Calculated density of states near the Fermi level, formation energy and mean nearest-neighbour distance of crystals of space group Pmmn

The density of states near the Fermi level, formation energy and mean nearest-neighbour distance of 10 crystals of space group Pmmn are listed below. They were computed with VASP, using PBEsol.

```
crystal   DOS within 0.2 eV of the Fermi level (states/eV per atom)  formation energy (eV/atom)  mean nearest-neighbour distance (Å)
CoCu2Sn                                                        0.62                      0.0468                               2.5560
ScTaInAs                                                       0.51                     −0.2927                               2.6182
TaNi3                                                          0.61                     −0.3792                               2.4985
Cu3Ge                                                          0.27                     −0.0397                               2.5620
CdSnSbBr                                                       0.27                     −0.2573                               3.0292
TiNb                                                           1.13                      0.1024                               2.7036
TiV                                                            1.37                      0.1531                               2.5716
TiTa                                                           1.09                      0.1128                               2.7401
FeNi                                                           0.89                      0.0001                               2.4356
Cu2AuSn                                                        0.26                     −0.0595                               2.6928
```

The density of states near the Fermi level ranges from 0.26 states/eV per atom for Cu2AuSn to 1.37 states/eV per atom for TiV. As a tendency, the formation energy is higher in crystals whose density of states near the Fermi level is higher. This does not hold for every pair. Compare TaNi3 with Cu2AuSn. The density of states near the Fermi level is higher for TaNi3 (0.61 states/eV per atom) than for Cu2AuSn (0.26 states/eV per atom). Still, the formation energy of TaNi3 is lower, at −0.3792 eV/atom against −0.0595 eV/atom.